Results for crystals that contain cobalt: heat capacity at 300 K, entropy at 298 K and Poisson's ratio

The table lists heat capacity at 300 K, entropy at 298 K and Poisson's ratio for 12 crystals that contain cobalt, calculated with PBEsol in Quantum ESPRESSO.

```
crystal            isobaric heat capacity at 300 K (J/(K·mol of atoms))  entropy at 298 K (J/(K·mol of atoms))  Poisson's ratio
GaCo (CsCl type)                                                   24.0                                   29.0            0.335
Be5Co (F-43m)                                                      17.2                                   12.8            0.151
AlCo (CsCl type)                                                   21.9                                   21.0            0.246
Al2CoCu (Heusler)                                                  23.2                                   26.9            0.312
CoW2B2 (Immm)                                                      19.9                                   20.4            0.240
NaLi2Co3O6 (C2/m)                                                  18.6                                   14.2            0.256
CoRuSi2 (P4/mmm)                                                   23.0                                   25.9            0.344
CoNiSi4 (P4/mmm)                                                   21.3                                   19.6            0.304
LiCoO2 (R-3m)                                                      18.2                                   13.2            0.259
CoSi2 (fluorite)                                                   21.5                                   20.3            0.337
NaCoO2 (R-3m)                                                      18.8                                   15.0            0.246
YCo2B2 (I4/mmm)                                                    19.7                                   19.4            0.198
```

GaCo tops the table in entropy at 298 K with 29.0 J/(K·mol of atoms), while Be5Co comes last with 12.8 J/(K·mol of atoms). In most pairs, the crystal with the higher entropy at 298 K also has the higher heat capacity at 300 K. CoW2B2 and CoNiSi4 go against this. The entropy at 298 K is 20.4 J/(K·mol of atoms) for CoW2B2 and 19.6 J/(K·mol of atoms) for CoNiSi4, while the heat capacity at 300 K is 19.9 J/(K·mol of atoms) for CoW2B2 and 21.3 J/(K·mol of atoms) for CoNiSi4, so CoW2B2 has the lower heat capacity at 300 K despite its higher entropy at 298 K. Averaged over the 3 crystals that contain oxygen, the entropy at 298 K is 14.1 J/(K·mol of atoms), against 21.7 J/(K·mol of atoms) for the rest.